Calculations with PET-OMAD-S in UPET supplied the elastic constant C44, shear modulus and Poisson's ratio for the 7 crystals that contain zinc listed here.

```json
[
  {"crystal": "Mg5ZnTe6 (P31m)", "C44 (GPa)": 10.9, "shear modulus (GPa)": 12, "Poisson's ratio": 0.35},
  {"crystal": "ScZn2Au (Heusler)", "C44 (GPa)": 79.9, "shear modulus (GPa)": 42, "Poisson's ratio": 0.33},
  {"crystal": "ZnNiCu2 (P4/mmm)", "C44 (GPa)": 92.5, "shear modulus (GPa)": 65, "Poisson's ratio": 0.32},
  {"crystal": "Zn2SeS (P3m1)", "C44 (GPa)": 26.1, "shear modulus (GPa)": 31, "Poisson's ratio": 0.30},
  {"crystal": "KZn4As3 (P4/mmm)", "C44 (GPa)": 10.9, "shear modulus (GPa)": 17, "Poisson's ratio": 0.30},
  {"crystal": "MgZn2 (cubic Laves)", "C44 (GPa)": 42.9, "shear modulus (GPa)": 35, "Poisson's ratio": 0.28},
  {"crystal": "KZnAs (P6_3/mmc)", "C44 (GPa)": 14.5, "shear modulus (GPa)": 23, "Poisson's ratio": 0.24}
]
```

The spread in shear modulus is bounded by Mg5ZnTe6, at 12 GPa, and ZnNiCu2, at 65 GPa. Read row by row, the table suggests that the elastic constant C44 mostly follows the shear modulus upward.